# A survey of effective electron mass and longitudinal speed of sound in crystals that contain oxygen

Here we compare 19 crystals that contain oxygen in terms of their effective electron mass and longitudinal speed of sound. The values were computed with r2SCAN, using the unnamed code.

```
crystal             electron mass (mₑ)  longitudinal speed of sound (km/s)
CsLiCrO4 (F-43m)                  3.68                               4.295
Rh2O3 (R-3c)                      2.70                               7.100
LuScAlBiO6 (R3)                   1.13                               5.896
LaYAl2O6 (Imm2)                   0.78                               7.861
CuScO2 (R-3m)                     0.69                               6.857
BeTeO4 (I-4)                      0.66                               3.627
NaH3SeO5 (Cc)                     0.64                               4.059
SrTiO3 (I4/mcm)                   0.62                               7.936
KLaZr2O6 (P4/mmm)                 0.61                               7.323
Ca2MgHg3O6 (C2/m)                 0.55                               4.006
TaAgO3 (R-3c)                     0.47                               5.707
NaLiAl2O4 (C222_1)                0.47                               7.531
LaLuAl2O6 (P-3m1)                 0.40                               6.535
Hf2GeSnO8 (Immm)                  0.36                               6.766
HfGeO4 (I4_1md)                   0.36                               6.817
Sn9Pb3O16 (C222)                  0.31                               3.484
MgGa2O4 (Imma)                    0.28                               7.872
BaSr2CaSb2O (I4mm)                0.25                               3.852
GaInO3 (R3c)                      0.21                               6.480
```

In this table, the effective electron mass and the longitudinal speed of sound show no clear relation to each other.